For 17 crystals of three elements, I calculated the minimum direct gaps with GLLB-SC in GPAW. The results are in the table below. Before these calculations, the structures were relaxed with rev-vdW-DF2. I should add that the mean atomic mass comes from the formula, not from the calculations.

```
crystal   structure  minimum direct gap (eV)  mean atomic mass (u)
MgSnO2         Aem2                     2.91                    44
MgPbF4       Pmn2_1                     7.40                    51
ZnSnS2        P-6m2                     1.43                    62
Tl3As5O9       P31m                     4.91                    67
MgZnBr4        P2/m                     5.28                    68
PbZrO3         P4mm                     4.65                    69
CdSn5S6        Cmm2                     0.80                    75
ZnPbS2          R3m                     2.69                    84
Sn2SeS         Amm2                     1.17                    87
Sn2SeS       Pmn2_1                     1.38                    87
W2SeS3           Pm                     2.01                    90
PbSnS2       Pmc2_1                     1.77                    98
Mo2Te3S          Cm                     1.29                   101
HgPbS2          R3m                     1.76                   118
W2Te3Se        P3m1                     1.13                   138
Bi2Te2Se        R3m                     0.93                   150
Pb2AsI         Amm2                     0.90                   154
```

The minimum direct gap and the mean atomic mass tend to move in opposite directions: crystals with a larger minimum direct gap mostly show a lower mean atomic mass. For HgPbS2 and CdSn5S6 the tendency is reversed. The minimum direct gap is 1.76 eV for HgPbS2 and 0.80 eV for CdSn5S6, while the mean atomic mass is 118 u and 75 u, so that the mean atomic mass of HgPbS2 is higher despite its larger minimum direct gap. The 3 crystals that contain magnesium have a mean minimum direct gap of 5.20 eV, the others one of 1.92 eV.